Calculated effective electron mass, formation energy and band gap of crystals of space group Amm2

Below are 11 crystals of space group Amm2 with their effective electron mass, formation energy and band gap. The values come from PBEsol calculations run in GPAW 26.7.0. Unlike the other columns, the mean atomic mass needs no calculation. The formula fixes it.

| crystal | mean atomic mass (u) | electron mass (mₑ) | formation energy (eV/atom) | band gap (eV) |
|---|---|---|---|---|
| Al4SbAs3 | 57 | 0.1 | -0.3265 | 0.7 |
| Ge2Pb4TeSe4S | 121 | 0.4 | -0.3438 | 0.5 |
| ZnCd2HgS4 | 77 | 0.1 | -0.5613 | 0.6 |
| Na2PdBr3Cl | 61 | 0.6 | -1.1669 | 0.7 |
| BaSrO4 | 48 | 1.0 | -1.8805 | 2.4 |
| ZrTeO5 | 43 | 0.7 | -1.8914 | 0.2 |
| Li8SiGeO8 | 16 | 0.6 | -2.1739 | 4.4 |
| LaNbPb2O6 | 74 | 0.5 | -2.2309 | 2.4 |
| HfGeO4 | 53 | 0.7 | -2.3895 | 4.3 |
| Sr2ZrHfO6 | 54 | 0.7 | -3.3584 | 3.6 |
| Zr3HfO8 | 48 | 0.8 | -3.5271 | 4.1 |

Crystals that contain oxygen, 7 in all, average 0.7 mₑ in effective electron mass, against 0.3 mₑ for the rest. As a rule here, the effective electron mass is smaller in crystals whose mean atomic mass is higher. Not every crystal fits. BaSrO4 has the higher mean atomic mass (48 u, against 16 u for Li8SiGeO8) but the larger effective electron mass (1.0 mₑ, against 0.6 mₑ).

PBEsol usually gives band gaps that are smaller than those measured. Such calculations leave open whether every one of these crystals can be made. Some of them exist only on paper.